**Birefringence and linear thermal expansion coefficient at 300 K for a set of crystals of three elements**

This table lists 7 crystals of three elements with their birefringence and linear thermal expansion coefficient at 300 K. All values were calculated with PBEsol in VASP.

| crystal | structure | birefringence, extraordinary less ordinary index | linear thermal expansion at 300 K (×10⁻⁶/K) |
|---|---|---|---|
| SrPbF4 | P4/mmm | -0.03 | 20.6 |
| Si3GeC4 | P-43m | 0.00 | 2.6 |
| Al3GaP4 | P-43m | 0.00 | 3.4 |
| Sr4Te3Se | Pm-3m | 0.00 | 16.3 |
| Ba4TeS3 | Pm-3m | 0.00 | 15.8 |
| CsRbF2 | P4/mmm | 0.01 | 36.8 |
| ScAlN2 | P-4m2 | 0.04 | 3.3 |

Between birefringence and linear thermal expansion coefficient at 300 K there is no evident trend across the listed crystals. At the top end of the linear thermal expansion coefficient at 300 K range stands CsRbF2 with 36.8 ×10⁻⁶/K. The bottom end is Si3GeC4 with 2.6 ×10⁻⁶/K.